Here you will find 12 crystals that contain calcium together with their degree of spin polarisation near the Fermi level, maximum atomic spin moment and density of states near the Fermi level. Every value comes from an LDA calculation run in SIESTA 5.4.2. Structure relaxation was done in an earlier step, using PBEsol.

| crystal | structure | degree of spin polarisation (%) | max. spin moment of an atom (μB) | DOS within 0.2 eV of the Fermi level (states/eV per atom) |
|---|---|---|---|---|
| CaCrMoO6 | P312 | 100 | 1.7 | 0.6 |
| CaMn2Sb2 | P-3m1 | 39 | 3.0 | 1.1 |
| SrCaTaFeO6 | F-43m | 2 | 3.5 | 0.3 |
| Ca2MnNiO6 | P4/mmm | 59 | 2.0 | 0.8 |
| Ca2HfRuO6 | I4/m | 85 | 1.3 | 0.3 |
| CaCoNiAs2 | I-4m2 | 22 | 0.4 | 0.9 |
| CaZrMn2Co2 | Imm2 | 8 | 1.7 | 1.1 |
| Ca2MnCoO6 | P4/mmm | 15 | 2.2 | 0.6 |
| CaRuO3 | cubic perovskite | 13 | 0.5 | 0.8 |
| Ca2V2S3O3 | Fmm2 | 51 | 0.7 | 0.5 |
| CaMnZn2 | P4/nmm | 49 | 3.0 | 0.7 |
| Ca2MnZnO6 | P4/mmm | 64 | 1.5 | 0.8 |

For these crystals, degree of spin polarisation near the Fermi level and maximum atomic spin moment vary largely independently of each other. If you split the table, the 6 crystals that contain manganese come to a mean maximum atomic spin moment of 2.2 μB, compared with 1.4 μB for the rest.